## Results for crystals that contain gallium: mean nearest-neighbour distance and isotopically pure lattice thermal conductivity at 300 K

The table lists the mean nearest-neighbour distance and isotopically pure lattice thermal conductivity at 300 K of 15 crystals that contain gallium, calculated with PBEsol in the unnamed plane-wave code.

| crystal | mean nearest-neighbour distance (Å) | lattice thermal conductivity at 300 K, single isotopes (W/(m K)) |
|---|---|---|
| AlGaBiAs (P3m1) | 2.5538 | 5 |
| Ga3Os (P4_2/mnm) | 2.4497 | 6 |
| Ga3Fe (P4_2/mnm) | 2.3488 | 6 |
| Ga2Ru (Fddd) | 2.5525 | 8 |
| Ga3In5Sb8 (I-4m2) | 2.7147 | 9 |
| Ga8Sb7P (F-43m) | 2.5640 | 17 |
| GaIn4As2P3 (Imm2) | 2.5257 | 17 |
| Ga2SbP (P-4m2) | 2.4590 | 24 |
| AlGa2InP4 (Amm2) | 2.3812 | 35 |
| Al3GaAsP3 (Pmm2) | 2.3800 | 38 |
| Ga2InP3 (Imm2) | 2.3818 | 46 |
| Ga2In3N5 (Imm2) | 2.0135 | 60 |
| GaIn3N4 (P6_3mc) | 2.0238 | 62 |
| Ga3AlN4 (R3m) | 1.9247 | 135 |
| AlGa7N8 (P3m1) | 1.9279 | 139 |

On the whole, the isotopically pure lattice thermal conductivity at 300 K is lower where the mean nearest-neighbour distance is larger, although the tendency is not strict. The tendency does not hold for Ga2SbP compared with Ga3Fe. With mean nearest-neighbour distance values of 2.4590 Å and 2.3488 Å, their isotopically pure lattice thermal conductivities at 300 K are 24 W/(m K) and 6 W/(m K), so the isotopically pure lattice thermal conductivity at 300 K of Ga2SbP is higher.